The table lists mean nearest-neighbour distance and density for 12 crystals that contain germanium, calculated with PET-MAD-S 1.6 in UPET. Mean atomic mass is fixed by the formula and is not a calculated quantity.

```
crystal,mean atomic mass (u),mean nearest-neighbour distance (Å),density (g/cm³)
WSiGe (Pmmn),94.9,2.62,11.1
GePb (R-3m),139.9,2.62,8.0
ZnGeO3 (R3c),37.2,1.89,6.5
Ge2SnTe3 (I4/mmm),107.8,2.97,6.2
Zn2Ga2CdGeO8 (Cm),41.7,1.94,6.2
Ti3GeC2 (P6_3/mmc),40.0,2.22,5.4
Ge7Sn (Pmm2),78.4,2.49,5.3
Ti2ZnGeO6 (R3),33.0,1.93,5.0
Ge3Sn3P2N6 (P-6),51.4,1.97,4.9
Al2Ga2GeO8 (C2/m),30.3,1.84,4.9
AlCuGeSe4 (I-4),68.4,2.40,4.8
SiGeO4 (C2/m),27.5,1.80,4.8
```

Mean nearest-neighbour distance: maximum 2.97 Å (Ge2SnTe3), minimum 1.80 Å (SiGeO4). The table shows a tendency toward a higher mean atomic mass in crystals with a larger mean nearest-neighbour distance. Against the tendency: mean nearest-neighbour distance 2.97 Å for Ge2SnTe3 and 2.62 Å for GePb, mean atomic mass 107.8 u and 139.9 u. The mean atomic mass of Ge2SnTe3 is thus lower despite its larger mean nearest-neighbour distance.